Overview of substitution energy and gap between filled and empty levels in antimony-doped crystals

VASP 6.6.1 calculations at the r2SCAN level provide the substitution energy and gap between filled and empty levels listed here for 10 antimony-doped crystals.

| crystal | crystal structure | defect | substitution energy (eV) | gap between filled and empty levels (eV) |
|---|---|---|---|---|
| ZrSiS | P4/nmm | Sb-doped, cell of 24 atoms | 1.30 | 0.000 |
| Te5Se | C2 | Sb-doped, cell of 36 atoms | 0.22 | 0.000 |
| Si3Sn | P3m1 | Sb-doped, cell of 36 atoms | 0.51 | 0.000 |
| SrTiO3 | cubic perovskite | Sb-doped, cell of 35 atoms | 6.37 | 0.000 |
| ZnCd5Se3S3 | P3m1 | Sb-doped, cell of 36 atoms | 2.71 | 0.000 |
| MnSiN2 | Pna2_1 | Sb-doped, cell of 32 atoms | 6.29 | 0.441 |
| ScTaSi2O8 | I-4m2 | Sb-doped, cell of 36 atoms | 8.38 | 0.492 |
| Be2SiGeP4 | I-4 | Sb-doped, cell of 32 atoms | 1.49 | 0.843 |
| Al5As2P3 | R3m | Sb-doped, cell of 30 atoms | 1.20 | 1.296 |
| Ba2TaBiO6 | R-3 | Sb-doped, cell of 40 atoms | -0.04 | 2.750 |

There is no clear link between gap between filled and empty levels and substitution energy among these crystals.